Calculated maximum atomic spin moment and surface energy for films that contain nickel

This data set contains 12 films that contain nickel. For each, VASP with PBEsol provides the calculated maximum atomic spin moment and surface energy.

| crystal | crystal structure | film | max. spin moment of an atom (μB) | surface energy (J/m²) |
|---|---|---|---|---|
| MnFeNiPt(11-20) | R3m | 8.0 Å | 3.909 | 2.253 |
| Mn2NiAuSb2(11-20) | R3m | 6.4 Å | 3.919 | 1.069 |
| MnNi2Ge(110) | Heusler | 4.0 Å | 3.817 | 1.594 |
| FeCoNi(010) | Imm2 | 3.5 Å | 2.794 | 2.764 |
| Fe3Ni2(100) | C2/m | 5.7 Å | 2.622 | 2.497 |
| CoNiRu(010) | P2_1/m | 6.4 Å | 1.602 | 2.904 |
| Mn2NiSi(100) | I-4m2 | 3.6 Å | 3.653 | 2.489 |
| Fe5Co2Ni3(110) | P2/m | 6.4 Å | 2.904 | 2.818 |
| Co2Ni3(001) | Immm | 6.1 Å | 1.887 | 2.917 |
| NiPt(11-20) | R-3m | 6.7 Å | 0.848 | 2.371 |
| FeNi(001) | C2/m | 4.3 Å | 2.874 | 2.745 |
| MnNiTe2(11-20) | R-3m | 5.7 Å | 3.957 | 0.656 |

As a rule, though not without exceptions, the maximum atomic spin moment is smaller where the surface energy is higher. The tendency does not hold for Fe5Co2Ni3(110) and NiPt(11-20). Although Fe5Co2Ni3(110) has a higher surface energy (2.818 J/m², against 2.371 J/m² for NiPt(11-20)), its maximum atomic spin moment of 2.904 μB is larger than the 0.848 μB of NiPt(11-20). The 5 crystals that contain manganese have a mean surface energy of 1.612 J/m². The others average 2.717 J/m². The surface energy ranges from 0.656 J/m² for MnNiTe2(11-20) to 2.917 J/m² for Co2Ni3(001).